For a first look at films that contain hafnium, the table shows the density of states near the Fermi level, work function and mean nearest-neighbour distance of 13 of them, as calculated with PBEsol in the unnamed plane-wave code.

| crystal | crystal structure | film | DOS within 0.2 eV of the Fermi level (states/eV per atom) | work function (eV) | mean nearest-neighbour distance (Å) |
|---|---|---|---|---|---|
| Mg2Hf3B10(11-20) | – | 8 Å, Mg at the surface | 0.239 | 4.5 | 1.9522 |
| HfTi2CN2(110) | I4/mmm | 6.6 Å | 0.279 | 3.1 | 2.0824 |
| HfTa4C5(100) | C2/m | 18.2 Å | 0.330 | 4.5 | 2.1561 |
| HfPtSi2(010) | Pmn2_1 | 17.1 Å | 0.382 | 3.8 | 2.5218 |
| HfTiCN(11-20) | R3m | 9.4 Å | 0.393 | 3.4 | 2.0869 |
| HfB2(11-20) | P6/mmm | 7.8 Å | 0.442 | 4.3 | 1.9961 |
| ZrHfSi2(100) | Pmn2_1 | 3.8 Å | 0.601 | 4.0 | 2.5548 |
| HfTi2NbN4(010) | C2/m | 4.6 Å | 0.642 | 3.5 | 2.0756 |
| Hf13Ta2Si10(101) | – | 8 Å, Ta at the surface | 0.723 | 4.1 | 2.5827 |
| Hf10Hg2Pd3(100) | – | 8 Å, Hg at the surface | 1.044 | 3.5 | 2.8408 |
| ZrHf5(11-20) | P-6m2 | 4.7 Å | 1.187 | 3.4 | 2.9487 |
| ScHfCu2(110) | P4/mmm | 4.5 Å | 1.294 | 3.7 | 2.5651 |
| Hf2Au(110) | I4/mmm | 6.8 Å | 1.504 | 3.9 | 2.8547 |

The mean nearest-neighbour distance runs from 1.9522 Å for Mg2Hf3B10(11-20) up to 2.9487 Å for ZrHf5(11-20). As a general tendency, the density of states near the Fermi level is higher where the mean nearest-neighbour distance is larger. The trend is not followed by HfPtSi2(010) and HfTi2NbN4(010). The mean nearest-neighbour distance of HfPtSi2(010) is larger (2.5218 Å, against 2.0756 Å for HfTi2NbN4(010)), while the density of states near the Fermi level of HfPtSi2(010), at 0.382 states/eV per atom, is lower than the 0.642 states/eV per atom of HfTi2NbN4(010). We find the same kind of exception for HfTa4C5(100) and HfB2(11-20). With 2.1561 Å, HfTa4C5(100) has the larger mean nearest-neighbour distance, while HfB2(11-20) has 1.9961 Å. The density of states near the Fermi level of HfTa4C5(100), however, is lower: 0.330 states/eV per atom against 0.442 states/eV per atom for HfB2(11-20). A similar mean nearest-neighbour distance does not mean a similar density of states near the Fermi level: Hf13Ta2Si10(101) and ScHfCu2(110) have 2.5827 Å and 2.5651 Å, but 0.723 states/eV per atom and 1.294 states/eV per atom.